For 16 crystals that contain indium, the density, mean nearest-neighbour distance and density of states near the Fermi level were calculated with PBEsol using GPAW 26.7.0, and the results are given in the following table. No calculation was needed for the mean atomic mass, which was derived from the formula of each crystal.

| crystal | density (g/cm³) | mean nearest-neighbour distance (Å) | mean atomic mass (u) | DOS within 0.2 eV of the Fermi level (states/eV per atom) |
|---|---|---|---|---|
| CsInCl3 (cubic perovskite) | 3.83 | 2.90 | 70.82 | 0.2 |
| InBP2 (R3m) | 4.36 | 2.12 | 46.89 | 0.1 |
| InSi (wurtzite) | 4.58 | 2.55 | 71.45 | 0.4 |
| InSbSe4 (Cmmm) | 5.58 | 2.68 | 92.08 | 0.5 |
| ScTiInC (P-6m2) | 5.67 | 2.39 | 54.91 | 0.6 |
| In3AsN2 (Imm2) | 6.58 | 2.24 | 74.57 | 0.1 |
| InPbS2 (P4/mmm) | 6.72 | 2.88 | 96.53 | 0.3 |
| Ga2InBi2As (I-4m2) | 6.80 | 2.66 | 124.52 | 0.1 |
| Zr2InN (P6_3/mmc) | 7.62 | 2.46 | 77.82 | 0.4 |
| LuYGa2In4 (Pmm2) | 8.27 | 3.08 | 107.83 | 0.4 |
| Nb2InC (P6_3/mmc) | 8.42 | 2.38 | 78.16 | 0.4 |
| InCd3 (Immm) | 8.42 | 2.91 | 113.01 | 0.3 |
| InAg (WC type) | 9.34 | 2.91 | 111.34 | 0.3 |
| InCo2Ni (I4/mmm) | 9.64 | 2.59 | 72.84 | 1.3 |
| InAgPb2 (P-6m2) | 9.74 | 2.88 | 159.27 | 0.4 |
| InTl (R-3m) | 9.93 | 3.35 | 159.60 | 0.5 |

No crystal in the table exceeded InTl in mean nearest-neighbour distance (3.35 Å), and none fell below InBP2 (2.12 Å). A higher mean atomic mass was usually found in the crystals whose mean nearest-neighbour distance was larger. This tendency did not hold for CsInCl3 and Nb2InC. Although CsInCl3 had the larger mean nearest-neighbour distance (2.90 Å against 2.38 Å), its mean atomic mass of 70.82 u was lower than the 78.16 u of Nb2InC. Although their mean nearest-neighbour distance was almost identical, 2.91 Å for InCd3 and 2.88 Å for InAgPb2, the two differed clearly in mean atomic mass, with 113.01 u against 159.27 u.